# On the effective electron mass and minimum direct gap of crystals that contain nitrogen

In this table you will find 6 crystals that contain nitrogen. I computed their effective electron mass and minimum direct gap with PW91, running SIESTA. The geometries used here come from an earlier relaxation with r2SCAN, which is a different method. Unlike the other values, the mean atomic mass follows from the chemical formula and not from the calculations.

| crystal | mean atomic mass (u) | electron mass (mₑ) | minimum direct gap (eV) |
|---|---|---|---|
| KNaH4N2 (Pm) | 12 | 0.44 | 1.9 |
| YScInN3 (I4mm) | 48 | 0.29 | 0.6 |
| AlGa3In2N6 (P31m) | 46 | 0.14 | 1.4 |
| YSc2Ga2N5 (Imm2) | 39 | 0.33 | 1.0 |
| Sc5In2N7 (C2/m) | 39 | 0.39 | 0.9 |
| ScGaInN3 (I4mm) | 45 | 0.12 | 1.1 |

Where the effective electron mass is larger, the mean atomic mass is mostly lower. I would point to YScInN3 and ScGaInN3 as a case that goes against this. Although YScInN3 has the larger effective electron mass (0.29 mₑ, compared with 0.12 mₑ), its mean atomic mass (48 u) is higher than that of ScGaInN3 (45 u).